## A table of crystals of space group R3m with elastic constant C44 and shear modulus

We ran PET-OMAD-S in UPET on 10 crystals of space group R3m. What came out is the elastic constant C44 and shear modulus you see in the table. The mean atomic mass is just the formula, worked out. No calculation needed.

```
crystal       C44 (GPa)  shear modulus (GPa)  mean atomic mass (u)
Y2Sc2AlN5        124.20               123.50                 36.47
Mo2Si5C7          66.88               102.48                 29.74
NbVC2             54.55                57.27                 41.97
Ga2In5N7          47.51                57.05                 57.97
SrCaNCl           33.12                35.04                 44.29
Al3InAs4          27.74                31.70                 61.93
Zn3Be2Te3Se2      25.45                28.61                 75.49
Li4Ga2CdPd        23.37                26.91                 48.25
Zn2CdHgTe4        14.96                16.45                119.27
Mg4TeSeS2         11.03                13.82                 45.99
```

- The elastic constant C44 and the shear modulus give the same ranking. Every crystal sits in the same place in both.
- Mean shear modulus: 19.63 GPa for the 3 crystals that contain tellurium, 61.99 GPa for the others.
- Which crystal has the highest shear modulus? That's Y2Sc2AlN5, at 123.50 GPa. The lowest belongs to Mg4TeSeS2, at 13.82 GPa.